Density of states near the Fermi level and Fermi velocity across crystals of four elements

Here we have 19 crystals of four elements, and the table gives their density of states near the Fermi level and Fermi velocity as we calculate them with r2SCAN in GPAW. The structures we start from come out of an earlier relaxation with PBE, not with the method used here.

```
crystal           DOS within 0.2 eV of the Fermi level (states/eV per atom)  mean Fermi velocity (×10⁵ m/s)
TaNbAsP (Imm2)                                                         0.16                             3.4
ZrHfCN (P3m1)                                                          0.29                             5.5
AlCuAgPt (Pmmm)                                                        0.36                             7.5
ZnInNiSb (P3m1)                                                        0.37                             8.0
MnZnAlCu (P4mm)                                                        0.37                             6.1
YZnAlPd (F-43m)                                                        0.38                             6.3
GaAuAsP (R3m)                                                          0.38                             6.4
ScZnAlPd (F-43m)                                                       0.40                             5.7
CoCuRePb (F-43m)                                                       0.41                             4.3
AlCuWMo (F-43m)                                                        0.49                             5.6
TiNbCoRu (P4mm)                                                        0.50                             3.6
MnCoCuPb (F-43m)                                                       0.54                             4.5
MnGaPtRu (F-43m)                                                       0.54                             2.8
NiPtAsI (P3m1)                                                         0.59                             3.5
AlCoCuIr (F-43m)                                                       0.60                             4.3
PdPtAsI (P3m1)                                                         0.61                             3.5
LiInPCl (P-6m2)                                                        0.71                             2.3
TaAlWMo (F-43m)                                                        1.03                             3.6
TiCoNiMo (F-43m)                                                       1.30                             2.0
```

ZnInNiSb has the highest Fermi velocity in the table, 8.0 ×10⁵ m/s, and TiCoNiMo has the lowest, 2.0 ×10⁵ m/s. Fermi velocity and density of states near the Fermi level tend to pull in opposite directions here: a higher Fermi velocity usually comes with a lower density of states near the Fermi level. Not every pair follows it. AlCuWMo has a Fermi velocity of 5.6 ×10⁵ m/s and TaNbAsP one of 3.4 ×10⁵ m/s, but the density of states near the Fermi level of AlCuWMo is 0.49 states/eV per atom, which is higher than the 0.16 states/eV per atom of TaNbAsP.